## Table of crystals of the CdI2 type with their computed lattice parameter a and band gap

What you see in the table are the lattice parameter a and band gap of 6 crystals of the CdI2 type, calculated with r2SCAN+rVV10 using the unnamed plane-wave code. The column with the mean atomic mass needs no calculation at all. You can read it off the formula.

<table>
<tr><th>crystal</th><th>a (Å)</th><th>mean atomic mass (u)</th><th>band gap (eV)</th></tr>
<tr><td>SiO2</td><td>2.67</td><td>20.03</td><td>7.21</td></tr>
<tr><td>HfO2</td><td>3.23</td><td>70.16</td><td>4.92</td></tr>
<tr><td>PbI2</td><td>4.56</td><td>153.67</td><td>2.58</td></tr>
<tr><td>CoBr2</td><td>3.72</td><td>72.91</td><td>1.46</td></tr>
<tr><td>HfS2</td><td>3.63</td><td>80.87</td><td>1.33</td></tr>
<tr><td>TaS2</td><td>3.37</td><td>81.69</td><td>0.00</td></tr>
</table>

The lattice parameter a is largest for PbI2 (4.56 Å) and smallest for SiO2 (2.67 Å). As a rough pattern, crystals with a larger lattice parameter a also tend to have a higher mean atomic mass, though not every pair follows it. Not every pair fits. For CoBr2 the lattice parameter a is 3.72 Å and for TaS2 it is 3.37 Å, so CoBr2 is ahead there. Its mean atomic mass, however, is lower: 72.91 u for CoBr2, 81.69 u for TaS2.